The table below gives the longitudinal speed of sound and elastic constant C12 of 19 crystals of space group P-3m1 that contain carbon. All values were calculated with PET-OMat-S in UPET 0.3.1.

```
crystal       longitudinal speed of sound (km/s)  C12 (GPa)
CaAl2C2                                     9.33         58
ZrTiC2                                      8.73        118
Zr2VCN2                                     7.90        138
Hf3Ti3Al6C10                                7.82        125
HfTi2C3                                     7.67        139
HfTi2CN2                                    7.54        138
Zr2BC                                       7.39        114
V3MoC2                                      7.21        116
Zr2HfCN2                                    6.89        128
Ta2NbC3                                     6.68        176
Nb4Cr2C3                                    6.54        143
TiTa5C6                                     6.52        177
ZrTa5C6                                     6.46        162
Ti2Nb4C3                                    6.26        107
Ta2WC3                                      6.21        211
Hf2TaC3                                     6.17        126
Hf8Al4CN3                                   5.15         71
Ge3C                                        4.91         24
Lu2MgC2                                     4.48         87
```

The highest longitudinal speed of sound in the table belongs to CaAl2C2, at 9.33 km/s. The lowest belongs to Lu2MgC2, at 4.48 km/s. For this set of crystals, the longitudinal speed of sound and the elastic constant C12 appear to vary independently of each other.